# Lattice parameter a, density, minimum direct gap and effective hole mass across crystals of space group P2/m that contain oxygen

Below are the lattice parameter a, density, minimum direct gap and effective hole mass of 8 crystals of space group P2/m that contain oxygen. None of these numbers are measured. They come from PBE calculations done in GPAW 26.7.0.

```
crystal,a (Å),density (g/cm³),minimum direct gap (eV),hole mass (mₑ)
SiGe3O8,4.4220,5.536,1.8,1.352
HfSi3O8,4.3871,5.836,1.8,1.706
Mg5ZnO6,5.2233,4.034,3.6,1.249
VAlCd4O8,5.5132,6.492,0.4,0.716
SiGe2SnO8,4.4789,5.818,1.4,1.470
TlCu7O4,4.4063,6.538,0.8,1.237
TiSi3O8,4.3479,4.108,1.2,1.643
Si3SnO8,4.3619,5.009,2.7,1.381
```

Crystals with a larger lattice parameter a tend to have a smaller effective hole mass, though this is a tendency rather than a strict rule. An example that does not fit is SiGe2SnO8 against TlCu7O4: 4.4789 Å against 4.4063 Å in lattice parameter a, but 1.470 mₑ against 1.237 mₑ in effective hole mass, so the effective hole mass of SiGe2SnO8 is larger. The effective hole mass is largest for HfSi3O8, with 1.706 mₑ, and smallest for VAlCd4O8, with 0.716 mₑ.